## Calculated ionisation energy, electron affinity and energy above the bulk of sheets that contain tellurium

The table below gives ionisation energy, electron affinity and energy above the bulk for 6 sheets that contain tellurium. All values were obtained from PBE+D3(BJ) calculations carried out in ABINIT.

| crystal | form | ionisation energy (eV) | electron affinity (eV) | energy above the bulk (J/m²) |
|---|---|---|---|---|
| Bi2TeSe2 | 2 layers | 5.5 | 4.783 | 0.419 |
| Bi2Te3 | 2 layers | 5.0 | 4.394 | 0.464 |
| Sb2Te2Se | single layer | 4.9 | 4.214 | 0.451 |
| GaGeTe | 2 layers | 4.7 | 4.169 | 0.331 |
| InTe | 2 layers | 5.1 | 4.102 | 0.304 |
| Li2TeO3 | 2 layers | 5.4 | 2.147 | 0.461 |

The energy above the bulk ranges from 0.304 J/m² for InTe to 0.464 J/m² for Bi2Te3. The data give no clear sign that the energy above the bulk depends on the electron affinity. A similar electron affinity does not imply a similar energy above the bulk, as Sb2Te2Se and GaGeTe show: 4.214 eV and 4.169 eV in electron affinity, but 0.451 J/m² and 0.331 J/m² in energy above the bulk.